This table gives calculated surface energy and mean nearest-neighbour distance for 11 films with (11-20) faces. The calculations used EAM and were run in LAMMPS.

```
crystal,crystal structure,film,surface energy (J/m²),mean nearest-neighbour distance (Å)
Al2Ni(11-20),P-3m1,8.3 Å,1.4,2.462
FeCoNi(11-20),P3m1,10.0 Å,1.7,2.422
Al(11-20),hcp,5.7 Å,0.8,2.614
MgZr(11-20),R-3m,9.1 Å,1.4,2.994
TaWMo(11-20),P3m1,4.5 Å,2.3,2.704
NiPd(11-20),R-3m,8.1 Å,1.8,2.549
AlCu(11-20),R-3m,8.2 Å,1.4,2.570
Ru(11-20),hcp,9.5 Å,3.2,2.646
FeCo2Ni4(11-20),R-3m,4.9 Å,2.1,2.464
AuPd(11-20),WC type,4.2 Å,1.5,2.630
CoCu(11-20),R-3m,7.4 Å,2.0,2.480
```

Values of the surface energy extend from 3.2 J/m² in the case of Ru(11-20) to 0.8 J/m² in the case of Al(11-20). No clear relation between the surface energy and the mean nearest-neighbour distance is apparent in this table. Averaged over the 3 crystals that contain aluminium, the surface energy is 1.2 J/m². The remaining crystals give a mean of 2.0 J/m².